**Crystals of space group P3m1: calculated formation energy and minimum direct gap**

The entries of the following table give the formation energy and minimum direct gap of 13 crystals of space group P3m1, as computed with PBEsol in SIESTA. The column for the mean atomic mass requires no calculation, as its values are determined by the chemical formula alone.

| crystal | mean atomic mass (u) | formation energy (eV/atom) | minimum direct gap (eV) |
|---|---|---|---|
| YAl2N3 | 31 | -1.45 | 2.61 |
| Al3Ga3As5P | 58 | -0.39 | 0.89 |
| Al4GaInN6 | 31 | -1.18 | 1.51 |
| MgZn5Se6 | 69 | -0.69 | 1.46 |
| Zn3Cd3Se2S4 | 68 | -0.63 | 1.28 |
| CdPbTe2 | 144 | -0.20 | 1.42 |
| Zn2PI | 72 | -0.28 | 0.91 |
| Si2GePbO8 | 39 | -1.56 | 0.39 |
| MgZnCdS3 | 50 | -0.96 | 1.79 |
| Mg2HgS3 | 58 | -1.04 | 0.86 |
| BaZrS3 | 65 | -1.81 | 1.43 |
| MgZnCd2O4 | 47 | -1.54 | 0.17 |
| Zn6Cd2Se3S5 | 63 | -0.68 | 0.88 |

Among all entries, the highest formation energy is found for CdPbTe2 and the lowest formation energy for BaZrS3, with values of -0.20 eV/atom and -1.81 eV/atom respectively. On the whole, the formation energy follows the mean atomic mass, with crystals of higher mean atomic mass mostly showing a higher formation energy. Comparing BaZrS3 with Al4GaInN6 shows a departure from the tendency: BaZrS3 has the higher mean atomic mass (65 u versus 31 u) but the lower formation energy (-1.81 eV/atom versus -1.18 eV/atom). MgZn5Se6 and Al3Ga3As5P also go against the tendency. Although the mean atomic mass of MgZn5Se6 is higher (69 u compared with 58 u for Al3Ga3As5P), its formation energy of -0.69 eV/atom is lower than the -0.39 eV/atom found for Al3Ga3As5P. It should be kept in mind that such calculations say nothing about whether each of these crystals can be made. Some are known only on paper.